The table below lists the distance to the site's neighbours, density of states near the Fermi level, change in volume per atom and substitution energy of 12 point defects in crystals that contain tellurium, calculated with rVV10 in the unnamed plane-wave code.

| crystal | crystal structure | defect | mean distance to neighbours (Å) | DOS within 0.4 eV of the Fermi level (states/eV per atom) | change in volume (%) | substitution energy (eV) |
|---|---|---|---|---|---|---|
| VWTe2Se2 | P-6m2 | S-doped, cell of 24 atoms | 2.47 | 0.33 | -0.83 | -0.51 |
| HgSnTeSe | Pm | Ga-doped, −1.6% biaxial strain in the (100) plane, cell of 32 atoms | 2.99 | 0.36 | -0.78 | -0.50 |
| TiTe2 | CdI2 type | Zr-doped, cell of 27 atoms | 2.90 | 0.56 | 1.35 | -0.46 |
| AuGe2SbTe5 | P3m1 | Al-doped, cell of 36 atoms | 2.90 | 0.50 | 0.07 | -0.44 |
| In2Te3 | R-3m | Na-doped, cell of 35 atoms | 3.14 | 0.49 | -0.58 | -0.09 |
| Ge2Sb2Te5 | P-3m1 | Pt-doped, cell of 36 atoms | 2.79 | 0.30 | -2.41 | 0.49 |
| ZrMo3Te8 | Pm | Bi-doped, cell of 24 atoms | 2.99 | 0.55 | 0.48 | 0.55 |
| W2Mo2Te7Se | Pm | Bi-doped, cell of 24 atoms | 2.89 | 0.38 | -0.63 | 0.97 |
| HfWTe2S2 | P3m1 | Bi-doped, cell of 24 atoms | 2.94 | 0.57 | 0.75 | 1.10 |
| Hf2Te3Se | P3m1 | Sb-doped, cell of 24 atoms | 2.88 | 0.41 | 1.26 | 1.33 |
| Sc2GeTe2Se2 | R3m | P-doped, cell of 28 atoms | 2.51 | 0.16 | -1.03 | 1.41 |
| HfTe2 | CdI2 type | Ta-doped, cell of 27 atoms | 2.86 | 0.35 | -1.54 | 1.76 |

The density of states near the Fermi level ranges from 0.16 states/eV per atom for P-doped Sc2GeTe2Se2 up to 0.57 states/eV per atom for Bi-doped HfWTe2S2. Crystals with a larger change in volume per atom mostly have a higher density of states near the Fermi level as well. An exception is Sb-doped Hf2Te3Se: its change in volume per atom is larger than that of Al-doped AuGe2SbTe5 (1.26 % against 0.07 %), yet its density of states near the Fermi level is lower (0.41 states/eV per atom against 0.50 states/eV per atom). Take the 5 crystals that contain selenium. Their mean density of states near the Fermi level is 0.33 states/eV per atom, against 0.47 states/eV per atom for the others.